# Density of states near the Fermi level, distance to the site's neighbours, substitution energy and change in volume per atom across rhenium-doped crystals

The table below lists the density of states near the Fermi level, distance to the site's neighbours, substitution energy and change in volume per atom of 18 rhenium-doped crystals, all calculated with r2SCAN in the unnamed plane-wave code.

| crystal | crystal structure | defect | DOS within 0.4 eV of the Fermi level (states/eV per atom) | mean distance to neighbours (Å) | substitution energy (eV) | change in volume (%) |
|---|---|---|---|---|---|---|
| Pd | fcc | Re-doped, cell of 27 atoms | 1.46 | 2.71 | -0.1 | -0.2 |
| Ta | bcc | Re-doped, cell of 32 atoms | 1.19 | 2.79 | -1.1 | -0.7 |
| Ni | fcc | Re-doped, cell of 27 atoms | 1.18 | 2.47 | 0.5 | 1.5 |
| Nb3W | Pmmm | Re-doped, −0.8% biaxial strain in the (100) plane, cell of 32 atoms | 0.89 | 2.78 | -0.9 | -0.6 |
| Mn2Al | I4/mmm | Re-doped, cell of 27 atoms | 0.77 | 2.48 | -0.2 | 1.7 |
| AlRu | CsCl type | Re-doped, cell of 32 atoms | 0.65 | 2.57 | 0.9 | 0.6 |
| W2B | I4/mcm | Re-doped, cell of 24 atoms | 0.51 | 2.75 | 0.1 | -0.4 |
| Nb3Mo13 | Pm-3m | Re-doped, cell of 32 atoms | 0.47 | 2.73 | -0.1 | -0.2 |
| WN | WC type | Re-doped, cell of 36 atoms | 0.41 | 2.38 | 0.7 | 1.1 |
| HfW2 | cubic Laves | Re-doped, cell of 24 atoms | 0.40 | 2.67 | -0.6 | -0.5 |
| Mn3Al10 | P6_3/mmc | Re-doped, cell of 26 atoms | 0.39 | 2.65 | -0.2 | 1.7 |
| MoP | WC type | Re-doped, cell of 36 atoms | 0.37 | 2.44 | 0.8 | -0.2 |
| MoN | P6_3mc | Re-doped, cell of 32 atoms | 0.35 | 2.16 | 1.4 | -0.1 |
| HfN | rock salt | Re-doped, cell of 32 atoms | 0.30 | 2.27 | 4.9 | -0.9 |
| MnAl12 | Im-3 | Re-doped, cell of 52 atoms | 0.27 | 2.69 | -1.0 | 0.7 |
| PtSi | Pnma | Re-doped, cell of 32 atoms | 0.23 | 2.65 | 0.6 | -0.4 |
| WSiGe | Pmmn | Re-doped, cell of 24 atoms | 0.17 | 2.68 | 0.1 | -0.3 |
| NbN | NiAs type | Re-doped, cell of 36 atoms | 0.16 | 2.15 | 3.8 | -0.4 |

- Re-doped HfN has the highest substitution energy in the table at 4.9 eV, and Re-doped Ta the lowest at -1.1 eV.
- Crystals with a larger distance to the site's neighbours mostly have a lower substitution energy, though not in every case.
- This does not hold for Re-doped W2B and Re-doped HfW2, though: the distance to the site's neighbours of Re-doped W2B is larger (2.75 Å compared with 2.67 Å), yet its substitution energy is higher than that of Re-doped HfW2 (0.1 eV compared with -0.6 eV).
- The same thing happens with Re-doped WSiGe and Re-doped Mn2Al. With 2.68 Å, Re-doped WSiGe has the larger distance to the site's neighbours (against 2.48 Å for Re-doped Mn2Al), but its substitution energy is higher: 0.1 eV against -0.2 eV.
- For the 4 crystals that contain nitrogen, the substitution energy averages 2.7 eV. The others average -0.1 eV.

For the defect energies, atoms are exchanged with the pure elements, and the defects carry no charge.